For 13 crystals of 5 elements, the table gives the bulk modulus, formation energy, elastic constant C33 and mean nearest-neighbour distance as we calculate them with PET-MAD-S 1.6, using UPET 0.3.1.

```json
[
  {"crystal": "ZnCdSnPbAs4", "structure": "I-4", "bulk modulus (GPa)": 54, "formation energy (eV/atom)": -0.15, "C33 (GPa)": 77, "mean nearest-neighbour distance (Å)": 2.545},
  {"crystal": "AlGa2In3As3N3", "structure": "P3m1", "bulk modulus (GPa)": 89, "formation energy (eV/atom)": -0.18, "C33 (GPa)": 190, "mean nearest-neighbour distance (Å)": 2.159},
  {"crystal": "Cd2Hg6Te6SeS", "structure": "R3m", "bulk modulus (GPa)": 41, "formation energy (eV/atom)": -0.31, "C33 (GPa)": 68, "mean nearest-neighbour distance (Å)": 2.721},
  {"crystal": "Al3GaIn4Sb4As4", "structure": "R3m", "bulk modulus (GPa)": 52, "formation energy (eV/atom)": -0.34, "C33 (GPa)": 100, "mean nearest-neighbour distance (Å)": 2.554},
  {"crystal": "Al2GaInBP5", "structure": "R3m", "bulk modulus (GPa)": 85, "formation energy (eV/atom)": -0.36, "C33 (GPa)": 199, "mean nearest-neighbour distance (Å)": 2.273},
  {"crystal": "Al4In4Sb3AsP4", "structure": "R3m", "bulk modulus (GPa)": 59, "formation energy (eV/atom)": -0.37, "C33 (GPa)": 112, "mean nearest-neighbour distance (Å)": 2.474},
  {"crystal": "ScAlIn4As4N2", "structure": "P3m1", "bulk modulus (GPa)": 73, "formation energy (eV/atom)": -0.37, "C33 (GPa)": 142, "mean nearest-neighbour distance (Å)": 2.316},
  {"crystal": "ScAlIn4As5N", "structure": "P3m1", "bulk modulus (GPa)": 65, "formation energy (eV/atom)": -0.43, "C33 (GPa)": 126, "mean nearest-neighbour distance (Å)": 2.446},
  {"crystal": "Zn2Cd2TeSe2S", "structure": "P3m1", "bulk modulus (GPa)": 52, "formation energy (eV/atom)": -0.73, "C33 (GPa)": 101, "mean nearest-neighbour distance (Å)": 2.506},
  {"crystal": "CsRbSI3Br3", "structure": "R3m", "bulk modulus (GPa)": 11, "formation energy (eV/atom)": -0.96, "C33 (GPa)": 22, "mean nearest-neighbour distance (Å)": 2.898},
  {"crystal": "MgZn2CdSe2S2", "structure": "P-42m", "bulk modulus (GPa)": 60, "formation energy (eV/atom)": -1.05, "C33 (GPa)": 83, "mean nearest-neighbour distance (Å)": 2.433},
  {"crystal": "Y2ScAlGa4N8", "structure": "P3m1", "bulk modulus (GPa)": 151, "formation energy (eV/atom)": -1.06, "C33 (GPa)": 289, "mean nearest-neighbour distance (Å)": 1.985},
  {"crystal": "NaSc2AgTe3Se", "structure": "P4/mmm", "bulk modulus (GPa)": 62, "formation energy (eV/atom)": -1.10, "C33 (GPa)": 141, "mean nearest-neighbour distance (Å)": 2.919}
]
```

The elastic constant C33 ranges from 22 GPa for CsRbSI3Br3 to 289 GPa for Y2ScAlGa4N8. As a tendency, the table pairs a higher bulk modulus with a higher elastic constant C33. The tendency does not hold for MgZn2CdSe2S2 and Zn2Cd2TeSe2S. Although MgZn2CdSe2S2 has the higher bulk modulus of the two, 60 GPa against 52 GPa, its elastic constant C33 of 83 GPa is lower than the 101 GPa of Zn2Cd2TeSe2S.